Table of formation energy, density and degree of spin polarisation near the Fermi level for crystals that contain dysprosium

For 8 crystals that contain dysprosium, the table gives the formation energy, density and degree of spin polarisation near the Fermi level as calculated with PBEsol in the unnamed code.

```
crystal        structure  formation energy (eV/atom)  density (g/cm³)  degree of spin polarisation (%)
ThDy           CsCl type                        0.10            11.06                               65
LiDy4Cd2Re          R-3m                       -0.06             9.44                               75
LiDy4MnCd2          R-3m                       -0.07             7.98                               83
LiDy4Cd2Fe          R-3m                       -0.08             8.28                               83
LaDyNi2C4           Amm2                       -0.35             7.69                               70
DyZnTl          P6_3/mmc                       -0.38            10.58                               72
DyMn2Si2          I4/mmm                       -0.65             7.25                               72
DyPtBi      half-Heusler                       -0.97            12.72                               94
```

No clear trend connects degree of spin polarisation near the Fermi level with density in this table.

Calculations like these leave open whether all the crystals can be made. Some of them exist only on paper.